This table shows the mean nearest-neighbour distance and effective electron mass of 8 crystals of space group Amm2. None of the values is measured: all were calculated in CP2K with LDA.

\begin{tabular}{lrr}
\hline
crystal & mean nearest-neighbour distance (Å) & electron mass (mₑ) \\
\hline
Al3B3PN5 & 1.60 & 0.48 \\
Cd2Ag2AsPO8 & 1.80 & 0.31 \\
AlB5P3N3 & 1.60 & 0.16 \\
GaB5P3N3 & 1.61 & 0.14 \\
InB5P3N3 & 1.63 & 0.10 \\
AlGaIn2AsP3 & 2.41 & 0.09 \\
Zn3HgTe4 & 2.63 & 0.06 \\
GaIn3P4 & 2.44 & 0.05 \\
\hline
\end{tabular}

The series AlB5P3N3 1.60 Å, GaB5P3N3 1.61 Å, InB5P3N3 1.63 Å differs in a single element, taken further down the same group each time. Along it the mean nearest-neighbour distance grows at every step. The mean nearest-neighbour distance and the effective electron mass tend to move in opposite directions: where the mean nearest-neighbour distance is larger, the effective electron mass is mostly smaller.

An exception is Cd2Ag2AsPO8. Its mean nearest-neighbour distance (1.80 Å) is larger than that of GaB5P3N3 (1.61 Å), while its effective electron mass (0.31 mₑ) is larger than that of GaB5P3N3 (0.14 mₑ). The mean nearest-neighbour distance is almost the same for Al3B3PN5 and InB5P3N3, at 1.60 Å and 1.63 Å. Their effective electron masses, 0.48 mₑ and 0.10 mₑ, differ clearly.